Below are 11 crystals that contain sulfur. For each one, the table shows the bulk modulus and transverse speed of sound that come out of our PBEsol calculations in the unnamed code.

```json
[
  {"crystal": "BaTiS3", "structure": "cubic perovskite", "bulk modulus (GPa)": 82, "transverse speed of sound (km/s)": 3.1},
  {"crystal": "BaSO4", "structure": "Cmcm", "bulk modulus (GPa)": 48, "transverse speed of sound (km/s)": 2.1},
  {"crystal": "ZnCuAgSnS4", "structure": "I-4", "bulk modulus (GPa)": 73, "transverse speed of sound (km/s)": 2.2},
  {"crystal": "Lu4SeS3", "structure": "Pm-3m", "bulk modulus (GPa)": 108, "transverse speed of sound (km/s)": 2.1},
  {"crystal": "Ba2ZrTiS6", "structure": "Fm-3m", "bulk modulus (GPa)": 80, "transverse speed of sound (km/s)": 3.0},
  {"crystal": "Cu2ZnSnS4", "structure": "I-42m", "bulk modulus (GPa)": 80, "transverse speed of sound (km/s)": 2.6},
  {"crystal": "Pb2SeS", "structure": "P4/nmm", "bulk modulus (GPa)": 56, "transverse speed of sound (km/s)": 2.0},
  {"crystal": "Pb2SeS", "structure": "P4/mmm", "bulk modulus (GPa)": 57, "transverse speed of sound (km/s)": 2.0},
  {"crystal": "Zn6Se5S", "structure": "P31m", "bulk modulus (GPa)": 67, "transverse speed of sound (km/s)": 2.4},
  {"crystal": "ZnAg2SnS4", "structure": "I-42m", "bulk modulus (GPa)": 66, "transverse speed of sound (km/s)": 2.0},
  {"crystal": "In2Ag2S3O", "structure": "Pm", "bulk modulus (GPa)": 51, "transverse speed of sound (km/s)": 2.0}
]
```

The table shows a clear tendency. Crystals whose bulk modulus is higher mostly have a transverse speed of sound that is higher too. Take Pb2SeS (P4/mmm) and BaSO4. The bulk modulus of Pb2SeS (P4/mmm) is higher, 57 GPa against 48 GPa, but its transverse speed of sound, 2.0 km/s, is lower than that of BaSO4, 2.1 km/s.

We also see it for Lu4SeS3 compared with Ba2ZrTiS6: Lu4SeS3 has the higher bulk modulus, 108 GPa to 80 GPa, while its transverse speed of sound of 2.1 km/s is lower than the 3.0 km/s we get for Ba2ZrTiS6. Of all these crystals, BaSO4 shows the lowest bulk modulus at 48 GPa, while Lu4SeS3 reaches 108 GPa, the highest bulk modulus here.